### Calculated volume per atom and Poisson's ratio for crystals of space group Cm that contain sulfur

The table below lists the volume per atom and Poisson's ratio of 8 crystals of space group Cm that contain sulfur, all calculated with PET-OMAD-S in UPET.

```
crystal       volume per atom (Å³)  Poisson's ratio
Hg2SeS                      27.015             0.39
Mg2Cd2Se3S                  26.244             0.37
Cd4Se3S                     27.270             0.37
Cd2TeS                      29.186             0.36
MgZn4HgSe2S4                21.706             0.34
GaInS3                      21.034             0.32
Ta2SbPS2                    18.641             0.25
Na2In2SeS3                  21.525             0.25
```

A higher Poisson's ratio usually goes with a larger volume per atom in this table. One departure concerns Hg2SeS and Cd2TeS. The Poisson's ratio is 0.39 for Hg2SeS and 0.36 for Cd2TeS, while the volume per atom is 27.015 Å³ and 29.186 Å³ respectively, so the volume per atom of Hg2SeS is smaller despite the higher Poisson's ratio.

A mean volume per atom of 27.567 Å³ is found for the 3 crystals that contain cadmium, against 21.984 Å³ for all other entries. The largest volume per atom in the table belongs to Cd2TeS (29.186 Å³), and the smallest to Ta2SbPS2 (18.641 Å³).